# Calculated surface energy and mean nearest-neighbour distance of films that contain silicon

The table below lists the calculated surface energy and mean nearest-neighbour distance of 14 films that contain silicon. All values were obtained with PET-OMat-S+D3(BJ) in UPET 0.3.1.

```
crystal            crystal structure    film  surface energy (J/m²)  mean nearest-neighbour distance (Å)
CsRbSiI5Br(010)                 Imm2   4.0 Å                    0.2                                2.879
CaMgSi(010)                     Pnma   6.6 Å                    1.3                                2.756
W2MoSi6(001)                    C222  19.8 Å                    2.4                                2.508
Zr2Pt2SiGe(11-20)                R3m   4.4 Å                    2.2                                2.508
Ti3Pt3SiGe2(100)               I-4m2   6.3 Å                    2.5                                2.501
CoIrSi2(001)                    P2_1   9.3 Å                    2.2                                2.344
HfSiC2(10-10)                 P6_3mc  14.6 Å                    1.4                                1.928
TiSiC2(11-20)                 P6_3mc   6.5 Å                    2.3                                1.870
HfSiO4(010)                     Cmmm   9.8 Å                    1.8                                1.858
SiPbC2(11-20)                   P3m1   5.1 Å                    1.1                                1.853
Sc2Si2O7(110)                   C2/m  15.2 Å                    1.1                                1.715
Si2GeN4(010)                  P2_1/m   5.9 Å                    2.7                                1.693
Si2N2O(010)                   Cmc2_1   8.3 Å                    2.3                                1.650
Si2CN4(100)                     Aea2   5.5 Å                    1.4                                1.467
```

Comparing the mean nearest-neighbour distance with the surface energy across the table reveals no consistent pattern.